Band gap, mean nearest-neighbour distance and density for a set of crystals that contain selenium

The table below lists the band gap, mean nearest-neighbour distance and density of 7 crystals that contain selenium, all calculated with B3PW91 in VASP 6.6.1.

```json
[
  {"crystal": "HfZnCu2Se4", "structure": "I-42m", "band gap (eV)": 2.3, "mean nearest-neighbour distance (Å)": 2.467, "density (g/cm³)": 6.1},
  {"crystal": "AlCd2CuSe4", "structure": "I-4", "band gap (eV)": 1.9, "mean nearest-neighbour distance (Å)": 2.480, "density (g/cm³)": 5.2},
  {"crystal": "ZnCd3Se3S", "structure": "Amm2", "band gap (eV)": 1.8, "mean nearest-neighbour distance (Å)": 2.544, "density (g/cm³)": 5.2},
  {"crystal": "CdSe", "structure": "zinc blende", "band gap (eV)": 1.8, "mean nearest-neighbour distance (Å)": 2.668, "density (g/cm³)": 5.4},
  {"crystal": "AlCdCuHgSe4", "structure": "I-4", "band gap (eV)": 1.4, "mean nearest-neighbour distance (Å)": 2.481, "density (g/cm³)": 5.9},
  {"crystal": "AlCuHg2Se4", "structure": "I-4", "band gap (eV)": 1.1, "mean nearest-neighbour distance (Å)": 2.485, "density (g/cm³)": 6.6},
  {"crystal": "Cu2ZnSnSe4", "structure": "I-42m", "band gap (eV)": 0.9, "mean nearest-neighbour distance (Å)": 2.461, "density (g/cm³)": 5.5}
]
```

A plot of the mean nearest-neighbour distance against the density would show the points scattered without a clear trend. The mean nearest-neighbour distance ranges from 2.461 Å for Cu2ZnSnSe4 up to 2.668 Å for CdSe.